We calculated the mean nearest-neighbour distance and surface energy of 9 films that contain barium with SevenNet-0, running SevenNet 0.13.0, and the values are set out in the table below.

```
crystal,crystal structure,film,mean nearest-neighbour distance (Å),surface energy (J/m²)
BaSiN2(001),Cmce,3.8 Å,1.887,0.91
BaTaSbO6(11-20),P312,5.4 Å,1.994,0.72
Ba2ZnMoO6(110),Fm-3m,5.8 Å,2.080,0.64
Ba2TaBiO6(010),C2/m,6.1 Å,2.126,0.46
Ba2PbO4(001),I4/mmm,13.3 Å,2.340,0.51
BaNi2P2(101),I4/mmm,7.5 Å,2.409,0.52
BaNi2As2(100),I4/mmm,8.2 Å,2.505,0.57
BaCu2As2(101),I4/mmm,7.9 Å,2.603,0.38
BaF2(111),fluorite,3.6 Å,2.697,0.32
```

Of all the crystals listed, BaF2(111) had the largest mean nearest-neighbour distance and BaSiN2(001) the smallest. In most cases, a crystal with a larger mean nearest-neighbour distance than another had a lower surface energy. An exception was found in BaNi2As2(100) and Ba2TaBiO6(010). Although the mean nearest-neighbour distance was larger for BaNi2As2(100) (2.505 Å) than for Ba2TaBiO6(010) (2.126 Å), the surface energy of BaNi2As2(100) was higher: 0.57 J/m² against 0.46 J/m².